The gap between filled and empty levels and defect formation energy of 7 point defects in crystals that contain nitrogen were computed at the PBE level with GPAW. The table below gives the results.

| crystal | crystal structure | defect | gap between filled and empty levels (eV) | defect formation energy (eV) |
|---|---|---|---|---|
| B2AsN | P-4m2 | B vacancy, cell of 31 atoms | 0.00 | -1.192 |
| YScIn2N4 | R-3m | Y-on-Sc antisite, cell of 32 atoms | 1.77 | 0.175 |
| YScAlN3 | P3m1 | Al-on-Y antisite, cell of 24 atoms | 0.80 | 1.500 |
| SiGeN2O | Cm | O vacancy (next to 2 Ge), cell of 29 atoms | 2.83 | 2.994 |
| BN | I-4m2 | B vacancy, −2% biaxial strain in the (001) plane, cell of 31 atoms | 0.05 | 5.517 |
| Ge3N4 | P6_3/m | Ge vacancy, cell of 41 atoms | 0.13 | 8.762 |
| YSc3AlN5 | R3m | Sc vacancy (site 2 of 3), cell of 29 atoms | 0.00 | 9.066 |

No clear relation between the gap between filled and empty levels and the defect formation energy appeared in this table. Defect energies were given for neutral defects, with atoms exchanged against the pure elements.